The table lists the degree of spin polarisation near the Fermi level, maximum atomic spin moment and mean nearest-neighbour distance of 10 crystals of space group Fm-3m, all calculated with r2SCAN in the unnamed code.

| crystal | degree of spin polarisation (%) | max. spin moment of an atom (μB) | mean nearest-neighbour distance (Å) |
|---|---|---|---|
| K2TaRuO6 | 52 | 1.62 | 2.123 |
| Ba2FeBiO6 | 56 | 2.83 | 2.140 |
| Ba2FePbO6 | 68 | 3.27 | 2.151 |
| Fe7Co | 71 | 2.91 | 2.565 |
| Ni3Pd | 73 | 0.81 | 2.487 |
| Fe7Ni | 73 | 2.92 | 2.563 |
| K2HfRuO6 | 92 | 1.17 | 2.112 |
| La2AlRuO6 | 99 | 0.58 | 2.051 |
| ZrCuF6 | 100 | 0.81 | 2.000 |
| Ba2CoMoO6 | 100 | 2.65 | 2.134 |

Of the crystals in the table, Fe7Co had the largest mean nearest-neighbour distance, at 2.565 Å, and ZrCuF6 the smallest, at 2.000 Å. In most cases, a larger mean nearest-neighbour distance went with a larger maximum atomic spin moment. Ni3Pd and Ba2CoMoO6 went against this. With a mean nearest-neighbour distance of 2.487 Å, Ni3Pd exceeded Ba2CoMoO6, at 2.134 Å, yet the maximum atomic spin moment of Ni3Pd was 0.81 μB and thus smaller than the 2.65 μB of Ba2CoMoO6. The mean nearest-neighbour distance of K2HfRuO6, 2.112 Å, was close to that of Ba2CoMoO6, 2.134 Å. Their maximum atomic spin moments differed clearly, however: 1.17 μB against 2.65 μB.

These calculations did not establish that all of the crystals can be made. Some of them have been described only on paper.